Density of states near the Fermi level and mean nearest-neighbour distance across films that contain carbon

Values for density of states near the Fermi level and mean nearest-neighbour distance of 19 films that contain carbon come from PBEsol calculations run in the unnamed plane-wave code.

| crystal | crystal structure | film | DOS within 0.2 eV of the Fermi level (states/eV per atom) | mean nearest-neighbour distance (Å) |
|---|---|---|---|---|
| TiW2CN2(11-20) | P-6m2 | 4.3 Å | 0.77 | 2.03 |
| WSiC2(11-20) | R3m | 4.6 Å | 0.44 | 1.87 |
| ZrTa4C5(100) | C2/m | 18.3 Å | 0.33 | 2.16 |
| Zr2CN(110) | P4/mmm | 9.2 Å | 0.21 | 2.22 |
| Ti2GaC(11-20) | P6_3/mmc | 6.1 Å | 0.75 | 2.17 |
| Ti2BC(100) | P2_1/m | 13.1 Å | 0.29 | 2.00 |
| TaVC2(10-10) | R-3m | 3.5 Å | 0.59 | 2.03 |
| Zr2Ti3W5C10(11-20) | – | 8 Å, Zr at the surface | 0.47 | 2.08 |
| Ta2NbC3(001) | Immm | 18.9 Å | 0.37 | 2.19 |
| VMoC(100) | I-4m2 | 4.2 Å | 0.99 | 2.07 |
| Ti2CN(001) | Pmmn | 12.0 Å | 0.31 | 2.08 |
| Ti2Si2GeC(001) | – | 9 Å, C at the surface | 0.45 | 2.06 |
| TiTaWC3(11-20) | P3m1 | 6.2 Å | 0.43 | 2.07 |
| ScIn3C3(11-20) | P-6m2 | 3.8 Å | 0.49 | 2.18 |
| ZrHf4C5(100) | C2/m | 14.1 Å | 0.38 | 2.22 |
| Hf6Al2CN(110) | C2/m | 6.3 Å | 0.92 | 2.27 |
| NbWSi2C4(11-20) | P3m1 | 6.3 Å | 0.21 | 1.89 |
| Hf3CN2(001) | Immm | 9.6 Å | 0.44 | 2.20 |
| ZrCrCN(11-20) | P3m1 | 6.0 Å | 0.67 | 1.91 |

The mean nearest-neighbour distance ranges from 1.87 Å for WSiC2(11-20) to 2.27 Å for Hf6Al2CN(110). Here the density of states near the Fermi level and the mean nearest-neighbour distance look unrelated.